### A comparison of formation energy, mean nearest-neighbour distance and bulk modulus across crystals of space group R3m

Here we consider 12 crystals of space group R3m and report their formation energy, mean nearest-neighbour distance and bulk modulus, which were calculated at the PBE level with the unnamed plane-wave code.

| crystal | formation energy (eV/atom) | mean nearest-neighbour distance (Å) | bulk modulus (GPa) |
|---|---|---|---|
| Cs2PtBr3Cl3 | -1.237 | 2.736 | 8.3 |
| CsRbPtBr3Cl3 | -1.216 | 2.722 | 9.0 |
| V2MnCoP2 | -0.665 | 2.296 | 205.0 |
| Al5As2P3 | -0.570 | 2.406 | 76.1 |
| LiGaTe2 | -0.546 | 2.625 | 24.4 |
| Zn4CdHg3Se8 | -0.483 | 2.538 | 48.0 |
| V2MnCoAs2 | -0.424 | 2.359 | 180.5 |
| Be3HgTe2S2 | -0.388 | 2.326 | 59.5 |
| TaAu3Se3S | -0.354 | 2.473 | 31.1 |
| HgCdTe2 | -0.313 | 2.871 | 34.6 |
| GaInAs2 | -0.268 | 2.537 | 53.0 |
| V2MnCoSb2 | -0.183 | 2.471 | 154.6 |

A larger mean nearest-neighbour distance generally goes along with a lower bulk modulus in this set. An example of an exception is provided by Zn4CdHg3Se8 and TaAu3Se3S. The mean nearest-neighbour distance is larger for Zn4CdHg3Se8 (2.538 Å) than for TaAu3Se3S (2.473 Å), but the bulk modulus is higher for Zn4CdHg3Se8, at 48.0 GPa against 31.1 GPa. A consistent decline in bulk modulus appears down the group in the series V2MnCoP2 205.0 GPa, V2MnCoAs2 180.5 GPa, V2MnCoSb2 154.6 GPa. If we separate the 3 crystals that contain vanadium from the rest, their mean bulk modulus is 180.0 GPa, against 38.2 GPa for the others.